Calculated minimum direct gap and effective hole mass of crystals that contain germanium

The table below gives the minimum direct gap and effective hole mass of 9 crystals that contain germanium, calculated with LDA in GPAW. The geometries were taken from an earlier relaxation with r2SCAN+rVV10. The column of mean atomic mass follows directly from each formula rather than from the calculations. The calculations do not indicate whether all the crystals can be prepared, and some have so far existed only on paper.

```
crystal            minimum direct gap (eV)  hole mass (mₑ)  mean atomic mass (u)
GeICl (Pnma)                         2.341             0.8                 78.33
Sc2Ge2S5 (P-3m1)                     0.860             0.7                 43.94
GeSnSe2 (Pm)                         0.834             0.3                 87.32
GeSe (Pnma)                          0.760             1.4                 75.80
Ge2BiSbTe5 (P3m1)                    0.496             0.1                123.78
GeSnS4 (P-3m1)                       0.941             0.7                 53.26
InGeBi3Se7 (P3m1)                    0.514             0.5                113.93
Ge4Te2SeS (Pm)                       0.292             0.2                 82.09
Ge3SnO6 (R3)                         3.137             0.9                 43.26
```

Of the crystals listed, GeSe has the largest effective hole mass (1.4 mₑ) and Ge2BiSbTe5 the smallest effective hole mass (0.1 mₑ). The effective hole masses and mean atomic masses broadly run in opposite directions: crystals with a larger effective hole mass mostly show a lower mean atomic mass. The tendency does not hold for GeSe and Sc2Ge2S5. Here the crystal with the larger effective hole mass, GeSe (1.4 mₑ against 0.7 mₑ), has the higher mean atomic mass (75.80 u against 43.94 u).